Crystals that contain phosphorus: band gaps

Here are the calculated band gaps of 8 crystals that contain phosphorus. Method: WC, run in GPAW. The relaxed structures come from LDA. Mean atomic masses come from the formulas, not from the calculations. WC usually gives band gaps smaller than those measured. Calculations like these cannot tell whether each crystal can be made. Some of them exist only on paper.

<table>
<tr><th>crystal</th><th>structure</th><th>mean atomic mass (u)</th><th>band gap (eV)</th></tr>
<tr><td>Pb3AsPO8</td><td>R3m</td><td>65.81</td><td>3.06</td></tr>
<tr><td>AlGa2P3</td><td>Imm2</td><td>43.23</td><td>1.49</td></tr>
<tr><td>AlGa2P3</td><td>Cm</td><td>43.23</td><td>1.48</td></tr>
<tr><td>Al2Ga3P5</td><td>Cm</td><td>41.80</td><td>1.43</td></tr>
<tr><td>AlInAsP</td><td>R3m</td><td>61.92</td><td>1.30</td></tr>
<tr><td>GaIn2P3</td><td>Imm2</td><td>65.38</td><td>0.93</td></tr>
<tr><td>GaIn2P3</td><td>Cm</td><td>65.38</td><td>0.81</td></tr>
<tr><td>B3SbAsP</td><td>P3m1</td><td>43.35</td><td>0.42</td></tr>
</table>

In band gap, B3SbAsP sits at the bottom with 0.42 eV. Pb3AsPO8 sits at the top with 3.06 eV. There is no clear trend between mean atomic mass and band gap among these crystals. AlGa2P3 (Imm2) and B3SbAsP match closely in mean atomic mass, at 43.23 u and 43.35 u. In band gap they differ clearly, at 1.49 eV and 0.42 eV.